### Computed values for crystals of two elements: volume per atom and density

The table summarizes PBE results from the unnamed code for the volume per atom and density of 12 crystals of two elements. Only the mean atomic mass is not computed here. It is fixed by the formula of each crystal.

```
crystal              volume per atom (Å³)  density (g/cm³)  mean atomic mass (u)
Ru2S (antifluorite)                 14.06             9.22                 78.07
Mo3S (Cu3Au type)                   15.05             8.82                 79.98
FeIr2 (fluorite)                    15.19            16.05                146.76
KF (P4/mmm)                         17.31             2.79                 29.05
Hf3H (Im-3m)                        19.71            11.30                134.12
Ga3S2 (P6/mmm)                      20.28             4.47                 54.66
HfS4 (P4/mmm)                       20.63             4.94                 61.35
RbH2 (P1)                           21.17             2.29                 29.16
Hg2Si (I4/mmm)                      22.37            10.62                143.09
Sc4Al (P6_3/mmc)                    23.24             2.96                 41.36
RbRe (Pmma)                         33.30             6.77                135.84
Ba3Hf (Cu3Au type)                  43.57             5.63                147.62
```

- Among these crystals, FeIr2 has the highest density at 16.05 g/cm³, while RbH2 has the lowest at 2.29 g/cm³.
- Broadly, crystals with a higher mean atomic mass also tend to have a higher density.
- Not every crystal follows this pattern. Compare Ba3Hf and Hf3H, whose mean atomic mass values are 147.62 u and 134.12 u, respectively. Although the mean atomic mass of Ba3Hf is higher, its density (5.63 g/cm³) is lower than that of Hf3H (11.30 g/cm³).
- Although the atoms of Ba3Hf are heavier than those of Hf3H, Ba3Hf is less dense. Its volume per atom of 43.57 Å³, compared with 19.71 Å³ for Hf3H, explains this fully, because density is mean atomic mass over volume per atom.
- Compare FeIr2 (mean atomic mass 146.76 u, density 16.05 g/cm³) with Ba3Hf (mean atomic mass 147.62 u, density 5.63 g/cm³): nearly equal in mean atomic mass, yet clearly apart in density.